For 8 crystals that contain bromine, the band gap, density and volume per atom were calculated with PBE in SIESTA, and the results are collected below. The column with the mean atomic mass comes from the formula of each crystal, not from the calculations. The band gaps here come from PBE, which usually places them below the measured ones. With PBE, the calculated volumes are generally a little larger than measured, and the densities correspondingly a little too low. It should be kept in mind that such calculations do not establish that all of these crystals can be prepared, since some of them exist only on paper.

```
crystal     structure  band gap (eV)  density (g/cm³)  mean atomic mass (u)  volume per atom (Å³)
MnTl2CoBr6      P-3m1          0.000              5.6                   100                  29.9
CoAgBr2           R3m          0.000              5.4                    82                  25.1
Cs2InBiBr6      Fm-3m          0.565              4.3                   107                  41.3
Cs2YInBr6       Fm-3m          2.830              3.8                    95                  41.1
K2GeBr6        P4/mnc          0.803              3.7                    70                  31.3
NaBr        rock salt          4.191              3.1                    51                  27.6
Na5Br4F        I4/mmm          3.498              2.8                    45                  27.0
Li4BrCl3         R-3m          5.029              2.4                    27                  18.3
```

The band gap and the density largely run against each other: a larger band gap usually comes with a lower density. Cs2YInBr6 and K2GeBr6 provide a counterexample. The band gap of Cs2YInBr6 is larger (2.830 eV against 0.803 eV), but the density of Cs2YInBr6 is higher (3.8 g/cm³ against 3.7 g/cm³).